For 11 films with (110) faces, the minimum direct gap and electron affinity were calculated with optB88-vdW, using SIESTA 5.4.2. The results are gathered in the table below. The crystal structures were relaxed beforehand with PBE, a different method from the one used for these values.

| crystal | crystal structure | film | minimum direct gap (eV) | electron affinity (eV) |
|---|---|---|---|---|
| SiO2(110) | I-4 | 18.8 Å | 3.908 | 4.4 |
| SiC(110) | zinc blende | 6.2 Å, H-capped | 2.641 | 2.8 |
| Ca3BN3(110) | P4/mmm | 5.1 Å | 1.096 | 1.7 |
| SiGeO4(110) | C222_1 | 15.2 Å | 4.046 | 4.4 |
| LiGaS2(110) | I-42d | 8.0 Å | 2.784 | 3.6 |
| In2AsP(110) | I-42d | 8.6 Å | 1.033 | 4.1 |
| ScAuGe(110) | half-Heusler | 4.4 Å | 0.481 | 3.7 |
| HgTe(110) | zinc blende | 11.8 Å | 0.586 | 4.5 |
| YNbO4(110) | C2/c | 4.8 Å | 3.806 | 2.6 |
| TiPtSi(110) | half-Heusler | 10.4 Å | 0.163 | 3.9 |
| MgHfN2(110) | I-42d | 6.9 Å | 1.196 | 2.6 |

The minimum direct gap of SiGeO4(110), 4.046 eV, is the largest in the table, while that of TiPtSi(110), 0.163 eV, is the smallest. If we compare the electron affinity with the minimum direct gap, no clear pattern appears in this set of crystals. The 3 crystals that contain oxygen have a mean minimum direct gap of 3.920 eV, while the others average 1.248 eV.